## Calculated outward shift of the neighbours and defect formation energy of nitrogen vacancies in crystals that contain nitrogen

Below are calculated values of outward shift of the neighbours and defect formation energy for 17 nitrogen vacancies in crystals that contain nitrogen. The calculations used PET-OMat-S in UPET.

```
crystal     crystal structure                                               defect  mean outward shift of neighbours (Å)  defect formation energy (eV)
Si2N2O                 Cmc2_1                          N vacancy, cell of 29 atoms                                 −0.07                         5.154
GaAl3N4                    Cm            N vacancy (site 6 of 8), cell of 31 atoms                                 −0.03                         4.131
Si2GeN4                    Cc            N vacancy (site 1 of 4), cell of 27 atoms                                 −0.03                         3.613
GaAlN2                  P-4m2  N vacancy (next to 2 Al and 2 Ga), cell of 31 atoms                                 −0.03                         3.477
ZrHf5TiN7                 R3m            N vacancy (site 5 of 7), cell of 41 atoms                                  0.03                         3.375
HfTiCN                    R3m  N vacancy (next to 3 Hf and 3 Ti), cell of 31 atoms                                  0.05                         3.350
Al3InN4                    Pm            N vacancy (site 3 of 4), cell of 31 atoms                                  0.01                         3.226
ZrTiN2                   R-3m  N vacancy (next to 3 Ti and 3 Zr), cell of 31 atoms                                  0.06                         2.925
Al3Ga2InN6               P3m1            N vacancy (site 4 of 6), cell of 35 atoms                                 −0.06                         2.454
Ti5Nb2N7                 C2/m            N vacancy (site 4 of 4), cell of 41 atoms                                  0.04                         2.155
TaNbN2                  P-3m1  N vacancy (next to 3 Nb and 3 Ta), cell of 31 atoms                                 −0.03                         2.077
Ti4NbN5                  R-3m            N vacancy (site 1 of 3), cell of 39 atoms                                  0.00                         1.869
GaIn3AsN3                P3m1  N vacancy (next to 3 Ga and 1 In), cell of 31 atoms                                  0.01                         1.458
AlGaIn2N4                  Pm  N vacancy (next to 1 Ga and 3 In), cell of 31 atoms                                 −0.07                         1.127
InN                 rock salt                          N vacancy, cell of 31 atoms                                  0.02                         1.086
Ge3Sn3N8                   R3  N vacancy (next to 2 Ge and 1 Sn), cell of 27 atoms                                 −0.05                         1.060
HfMoN2                  P-6m2                          N vacancy, cell of 35 atoms                                 −0.01                         0.825
```

Split the table into the 5 crystals that contain titanium and the rest. The mean outward shift of the neighbours is 0.04 Å for the first group and −0.03 Å for the second. No clear link between defect formation energy and outward shift of the neighbours appears here. Defect energies refer to neutral defects. The reference for added or removed atoms is the pure elements.